# Density and volume per atom of crystals of space group Fm-3m

The density and volume per atom given below for 8 crystals of space group Fm-3m were obtained from PBE calculations performed with VASP 6.6.1. Unlike the other columns, the mean atomic mass is obtained from the formula alone and not from the calculations.

```
crystal	density (g/cm³)	mean atomic mass (u)	volume per atom (Å³)
Rb2AuPtC6N6	3.156	44.94	23.6
Cs2ZnSbCl6	3.612	66.57	30.6
SrP10	2.589	36.12	23.2
Ba3H8	2.899	38.19	21.9
BeCl3	2.636	28.84	18.2
CaMg2As6	4.187	59.80	23.7
SrBr3	4.524	81.83	30.0
MoP3	5.753	47.22	13.6
```

Across the table, the volume per atom is largest for Cs2ZnSbCl6 (30.6 Å³) and smallest for MoP3 (13.6 Å³). The mean atomic mass and the volume per atom are positively correlated in this set, in that a higher mean atomic mass usually goes together with a larger volume per atom. A comparison of MoP3 and SrP10 runs against this tendency. MoP3 has the higher mean atomic mass of the two (47.22 u against 36.12 u), while its volume per atom (13.6 Å³) is smaller than that of SrP10 (23.2 Å³).